Calculated bulk modulus, volume per atom, Poisson's ratio and Young's modulus of crystals that contain cobalt

Calculated values of bulk modulus, volume per atom, Poisson's ratio and Young's modulus are given below for 11 crystals that contain cobalt. All calculations used PET-OMat-S and were run in UPET.

```
crystal	structure	bulk modulus (GPa)	volume per atom (Å³)	Poisson's ratio	Young's modulus (GPa)
Nb2CoNi2Si4	P3m1	154.88	14.715	0.352	138
MnFeCoPd	P4mm	159.37	13.255	0.355	139
CoGe2	rutile	110.92	17.031	0.282	145
AlCo4W	F-43m	222.59	11.800	0.310	253
CoPt2RuSi4	Pm	186.76	14.053	0.303	221
Co6NiPd	Pm	165.52	11.495	0.268	231
Fe5Co2PdPt2	P4/mmm	180.21	12.962	0.310	205
CoSi	P2_13	217.89	10.859	0.274	296
Al6CoPtRh4	P4/mmm	184.45	13.423	0.326	192
AlCo2Cu	P4/mmm	166.19	11.438	0.307	192
Ti2NbCo4Ag	P2/m	166.62	13.564	0.364	136
```

Broadly, Young's modulus and Poisson's ratio move in opposite directions: where the Young's modulus is higher, the Poisson's ratio is usually lower. Compare AlCo4W with CoGe2: Young's modulus 253 GPa against 145 GPa, Poisson's ratio 0.310 against 0.282. Here the higher Young's modulus comes with a higher Poisson's ratio, contrary to the tendency.